### Sheets that contain sulfur and their computed electron affinity and band gap

Below are electron affinity and band gap of 6 sheets that contain sulfur. They come from vdW-DF2 calculations run in SIESTA. All structures come from an earlier relaxation with PBE+D3(BJ).

| crystal | form | electron affinity (eV) | band gap (eV) |
|---|---|---|---|
| ZrHfS4 | single layer | 5.469 | 1.1 |
| HfS3 | single layer | 5.050 | 1.2 |
| MoSeS | single layer | 4.206 | 1.6 |
| In3Se2S | single layer | 4.519 | 1.7 |
| Ga2SeS | 2 layers | 4.050 | 1.8 |
| W4MoS10 | single layer | 4.237 | 1.9 |

The band gap and the electron affinity tend to move in opposite directions. In3Se2S and MoSeS go against the tendency. The band gap is larger for In3Se2S, at 1.7 eV against 1.6 eV. Its electron affinity is still larger, at 4.519 eV against 4.206 eV. Averaged over the 3 crystals that contain selenium, the band gap is 1.7 eV. The remaining crystals give 1.4 eV.